# Films with (110) faces that contain germanium: net spin moment per atom and density of states near the Fermi level

The net spin moment per atom and density of states near the Fermi level listed here for 9 films with (110) faces that contain germanium are calculated values. We obtained them with PBEsol in GPAW.

```
crystal,crystal structure,film,net moment per atom (μB),DOS within 0.2 eV of the Fermi level (states/eV per atom)
FeCo2Ge(110),Heusler,8.0 Å,1.294,0.588
MnRh2Ge(110),Heusler,4.3 Å,1.113,0.638
MnCo2Ge(110),Heusler,6.0 Å,1.050,0.869
Mn3Ge(110),Fm-3m,8.0 Å,0.912,1.054
Co2NiGe(110),Heusler,7.9 Å,0.635,1.192
CoGe(110),CsCl type,12.2 Å,0.291,0.631
VNi2SiGe2(110),–,"8 Å, V at the surface",0.273,0.604
V2Ni3Pt3Si3Ge(110),–,"7 Å, V at the surface",0.176,0.833
BeCoNiGe(110),F-43m,3.9 Å,0.000,0.588
```

In this table the net spin moment per atom and the density of states near the Fermi level show no clear relation.